## Crystals of space group I-42d: density and volume per atom

We calculated the density and volume per atom of 12 crystals of space group I-42d with MACE-MPA-0, using MACE 0.3.16. The results are shown in the table below. Unlike the other columns, the mean atomic mass needs no calculation of this kind. We can work it out from the formula alone.

```
crystal  mean atomic mass (u)  density (g/cm³)  volume per atom (Å³)
CdSnSb2                   119              5.5                  35.9
GaAgTe2                   108              5.7                  31.8
HgCl2                      90              4.2                  36.1
GaAgSe2                    84              5.4                  25.8
SiSe2                      62              3.7                  27.5
ZnGeP2                     50              4.0                  20.6
GaCuS2                     49              4.3                  19.2
Al2TeC                     48              4.3                  18.8
AlAgO2                     42              5.2                  13.2
Si2GeC                     35              3.9                  15.1
LiCuH2                     18              3.5                   8.7
LiPN2                      16              2.9                   9.5
```

Among these crystals, the density is highest for GaAgTe2, where it reaches 5.7 g/cm³. It is lowest for LiPN2, at 2.9 g/cm³. The mean atomic mass and the density tend to go together here. In most cases, a crystal whose mean atomic mass is higher also has a density that is higher, although there can be exceptions. SiSe2 does not follow this pattern. Its mean atomic mass of 62 u is higher than the 42 u of AlAgO2, yet its density, 3.7 g/cm³, is lower than that of AlAgO2 (5.2 g/cm³). Density is the mean atomic mass divided by the volume per atom. For SiSe2 the volume per atom is 27.5 Å³, while for AlAgO2 it is 13.2 Å³. This difference in volume explains why SiSe2 is less dense than AlAgO2, even with its heavier atoms. If we pick out the 3 crystals that contain silver, their mean density comes to 5.4 g/cm³. The others have a mean density of 4.0 g/cm³.